Table of band gap on the k-point mesh and maximum atomic spin moment for crystals of space group C2/m

The band gap on the k-point mesh and maximum atomic spin moment reported here for 9 crystals of space group C2/m are calculated values. I obtained them with r2SCAN, as implemented in VASP 6.6.1, and list them in the table. All calculations start from structures that I relaxed previously with PBE+U. A gap below 0.1 eV counts as zero. I obtained the mean atomic mass from the chemical formula alone, not from the calculations.

```
crystal      gap on the k-point mesh (eV)  max. spin moment of an atom (μB)  mean atomic mass (u)
K2CrF5                                3.2                              2.85                    28
Cr2Si2O7                              2.6                              2.88                    25
Cs2Ga2Co2O7                           1.5                              2.88                    49
KTiCr2F11                             1.5                              2.86                    27
Cs2TlCoF6                             0.7                              3.22                    64
Na2V3SbO8                             0.6                              1.82                    32
V3MnHgO10                             0.6                              2.72                    38
RbVW2O8                               0.0                              1.79                    53
Sr4TiV3O12                            0.0                              1.08                    37
```

I observe a general tendency for the band gap on the k-point mesh to be larger in crystals whose maximum atomic spin moment is larger, with some exceptions. An exception is Cs2TlCoF6: its maximum atomic spin moment of 3.22 μB is larger than that of K2CrF5 (2.85 μB), but its band gap on the k-point mesh is smaller, 0.7 eV compared with 3.2 eV.